Mean nearest-neighbour distance and minimum direct gap for a set of crystals of three elements

Please find below the mean nearest-neighbour distance and minimum direct gap of 9 crystals of three elements, which I calculated with PBEsol in ABINIT.

```
crystal  structure  mean nearest-neighbour distance (Å)  minimum direct gap (eV)
BaMoO4      I4_1/a                                 1.94                     4.02
Li5NbO5       C2/m                                 1.95                     3.23
GaAl3N4      P-4m2                                 1.90                     3.22
ScAlN2         R3m                                 1.95                     3.12
MgZnO2        Fmm2                                 1.97                     1.81
Al2BP3        Imm2                                 2.12                     0.96
LiCoO2        R-3m                                 1.95                     0.91
ZrHfS4       P-4m2                                 2.53                     0.75
Ga4SbP3     P6_3mc                                 2.40                     0.49
```

There is a general tendency for the mean nearest-neighbour distance to be smaller where the minimum direct gap is larger. An exception can be seen in MgZnO2, whose minimum direct gap (1.81 eV) is larger than that of LiCoO2 (0.91 eV), while its mean nearest-neighbour distance (1.97 Å) is larger than that of LiCoO2 (1.95 Å). The mean nearest-neighbour distance is largest for ZrHfS4 and smallest for GaAl3N4, at 2.53 Å and 1.90 Å.